The volumes per atom in this table belong to 7 crystals of two elements and result from calculations with r2SCAN+SOC in the unnamed plane-wave code. The formula alone fixes the mean atomic mass, so this column does not come from the calculations.

| crystal | mean atomic mass (u) | volume per atom (Å³) |
|---|---|---|
| Zr3O (R-3c) | 72 | 17.990 |
| CaF2 (fluorite) | 26 | 13.406 |
| Nb3W (Fm-3m) | 116 | 17.344 |
| MoGe2 (I4/mmm) | 80 | 15.039 |
| InAu (NiAs type) | 156 | 22.137 |
| In3Au2 (P-3m1) | 148 | 23.032 |
| MoN (P6_3/mmc) | 55 | 9.988 |

You can see a tendency for the volume per atom to be larger where the mean atomic mass is higher. Compare Nb3W and Zr3O: the mean atomic mass is 116 u for Nb3W and 72 u for Zr3O, while the volume per atom is 17.344 Å³ and 17.990 Å³. So Nb3W has the higher mean atomic mass but a smaller volume per atom. The volume per atom ranges from 9.988 Å³ for MoN up to 23.032 Å³ for In3Au2.